## Results for crystals that contain tantalum: maximum zone-centre phonon frequency without LO shift, Debye temperature, Young's modulus and longitudinal speed of sound

Below are maximum zone-centre phonon frequency without LO shift, Debye temperature, Young's modulus and longitudinal speed of sound of 13 crystals that contain tantalum. All values come from PET-OMat-S calculations run in UPET.

```
crystal                max. phonon at Γ, no LO shift (cm⁻¹)  elastic Debye temperature (K)  Young's modulus (GPa)  longitudinal speed of sound (km/s)
Ta2NbN3 (Pmc2_1)                                     666.01                         559.28                  436.1                               6.706
Ta3VB4 (Pm)                                          662.03                         616.59                  503.2                               6.770
Ta2Nb2VN5 (P-6m2)                                    658.02                         674.46                  521.0                               7.600
ZrTaAlC (P6_3mc)                                     630.54                         459.74                  244.9                               5.875
TaVN2 (P3m1)                                         562.42                         289.09                   98.0                               5.478
TaNbCN (P4/mmm)                                      555.74                         514.59                  348.7                               6.566
TiTaW2Si4 (Pmm2)                                     408.67                         341.32                  166.1                               5.206
TaWMoP3 (R3)                                         392.71                         477.54                  322.4                               6.103
TaNbP2 (Imm2)                                        382.67                         469.92                  282.1                               6.308
TaAl2W3Mo2 (C2)                                      345.04                         383.24                  276.5                               5.265
Ta5Nb5Ge6 (Cm)                                       314.82                         404.46                  274.0                               5.481
TaWMoAs3 (R3)                                        265.44                         399.17                  270.8                               5.394
TaIrGe (half-Heusler)                                192.30                         255.48                  149.4                               4.510
```

As a rule, though not without exceptions, a crystal with a higher maximum zone-centre phonon frequency without LO shift also has a higher longitudinal speed of sound. Not every pair follows this. For TaVN2 the maximum zone-centre phonon frequency without LO shift is 562.42 cm⁻¹, for TaNbP2 it is 382.67 cm⁻¹, yet the longitudinal speed of sound of TaVN2, at 5.478 km/s, is lower than the 6.308 km/s of TaNbP2.

Ta2NbN3 has the highest maximum zone-centre phonon frequency without LO shift (666.01 cm⁻¹), TaIrGe the lowest (192.30 cm⁻¹). Mean maximum zone-centre phonon frequency without LO shift: 627.49 cm⁻¹ for the 3 crystals that contain vanadium, 415.39 cm⁻¹ for the rest.